Debye temperature, density and estimated Vickers hardness across crystals of space group P3m1

PET-OMAD-S calculations in UPET gave the Debye temperature, density and estimated Vickers hardness listed here for 13 crystals of space group P3m1. The mean atomic mass column is derived from the formula, not computed.

\begin{tabular}{lrrrr}
\hline
crystal & elastic Debye temperature (K) & density (g/cm³) & estimated Vickers hardness (GPa) & mean atomic mass (u) \\
\hline
InBSb2 & 214.8 & 6.121 & 3.28 & 92 \\
Al3Sb2As & 296.0 & 4.095 & 4.44 & 67 \\
Ga2SbP & 287.0 & 5.043 & 4.75 & 73 \\
GaIn5Sb6 & 190.2 & 5.662 & 2.91 & 115 \\
GaInSbAs & 213.4 & 5.547 & 3.22 & 95 \\
B8P7N & 1046.6 & 3.056 & 22.99 & 20 \\
Ga6SbAs2P3 & 318.7 & 4.873 & 5.38 & 65 \\
In3SbAs2 & 209.7 & 5.624 & 3.28 & 103 \\
Al3SbAs2 & 327.9 & 3.923 & 4.94 & 59 \\
Ga3SbAs2 & 285.2 & 5.409 & 5.15 & 80 \\
GaBAs2 & 399.0 & 5.344 & 8.04 & 58 \\
GaInBAs3 & 292.9 & 5.457 & 4.92 & 70 \\
AlGa5N6 & 633.0 & 5.663 & 15.67 & 38 \\
\hline
\end{tabular}

A higher estimated Vickers hardness tends to go with a higher Debye temperature. Not all crystals follow this. Ga3SbAs2 has a higher estimated Vickers hardness than Al3Sb2As (5.15 GPa against 4.44 GPa) but a lower Debye temperature (285.2 K against 296.0 K). Down the group, the estimated Vickers hardness goes up at some steps and down at others: Al3SbAs2 4.94 GPa, Ga3SbAs2 5.15 GPa, In3SbAs2 3.28 GPa. The highest estimated Vickers hardness belongs to B8P7N at 22.99 GPa, the lowest estimated Vickers hardness to GaIn5Sb6 at 2.91 GPa. Of the crystals, 9 contain antimony. Their mean estimated Vickers hardness is 4.15 GPa, against 12.90 GPa for the others.